Cadmium-doped crystals, distance to the site's neighbours and change in volume per atom

For each of 9 cadmium-doped crystals, the distance to the site's neighbours and change in volume per atom were calculated with PET-MAD-S 1.6, using UPET 0.3.1, and are entered in the table.

| crystal | crystal structure | defect | mean distance to neighbours (Å) | change in volume (%) |
|---|---|---|---|---|
| LuAg | CsCl type | Cd-doped, cell of 32 atoms | 3.107 | 0.63 |
| Al | I4/mmm | Cd-doped, cell of 36 atoms | 2.885 | 1.24 |
| In7Pd3 | Im-3m | Cd-doped, cell of 40 atoms | 2.821 | −0.15 |
| InP | rock salt | Cd-doped, cell of 32 atoms | 2.763 | −0.15 |
| Pd2Si | I4/mmm | Cd-doped, +1.5% biaxial strain in the (001) plane, cell of 24 atoms | 2.761 | 1.44 |
| SrTiO3 | cubic perovskite | Cd-doped, cell of 40 atoms | 2.742 | −0.66 |
| AlInSbAs | Pmm2 | Cd-doped, cell of 32 atoms | 2.710 | 0.96 |
| AlAgSe2 | I2_12_12_1 | Cd-doped, −1.5% biaxial strain in the (100) plane, cell of 32 atoms | 2.679 | 0.42 |
| WN | WC type | Cd-doped, cell of 36 atoms | 2.364 | 1.95 |

The largest change in volume per atom in the table is that of Cd-doped WN (1.95 %), the smallest that of Cd-doped SrTiO3 (−0.66 %). In this table the distance to the site's neighbours and the change in volume per atom show no clear relation. Although Cd-doped Pd2Si and Cd-doped SrTiO3 are close in distance to the site's neighbours, at 2.761 Å and 2.742 Å, their changes in volume per atom of 1.44 % and −0.66 % are well apart.